**Computed values for crystals of space group Pmm2: volume per atom, shear modulus and bulk modulus**

This table gives calculated values of the volume per atom, shear modulus and bulk modulus for 12 crystals of space group Pmm2. The calculations were carried out with PET-OMAD-S in UPET.

```
crystal       volume per atom (Å³)  shear modulus (GPa)  bulk modulus (GPa)
ZnCdTeSe                    27.993                   18                  49
Ga3InSb4                    29.961                   24                  46
Al2InBSb4                   26.982                   27                  55
AlGaSbAs                    25.747                   32                  56
AlGaSbN                     18.233                   33                  76
AlGaSbP                     24.235                   34                  63
Al4GaInAs4P2                22.781                   35                  69
Si5Ge6Pb                    22.609                   37                  68
Al4As3P                     22.241                   37                  71
Ta2SiGe                     16.054                   50                 177
Ti2NbAl5                    15.753                   72                 113
ZrTiTa2N4                   10.478                  154                 275
```

The highest bulk modulus in the table belongs to ZrTiTa2N4 (275 GPa), while Ga3InSb4 has the lowest (46 GPa). Crystals with a larger volume per atom tend to have a lower bulk modulus, although the relation is not strict. A case that does not fit is that of Al4GaInAs4P2 and Si5Ge6Pb. The volume per atom is 22.781 Å³ for Al4GaInAs4P2 and 22.609 Å³ for Si5Ge6Pb, and the bulk modulus is 69 GPa and 68 GPa, so the crystal with the larger volume per atom here has the higher bulk modulus.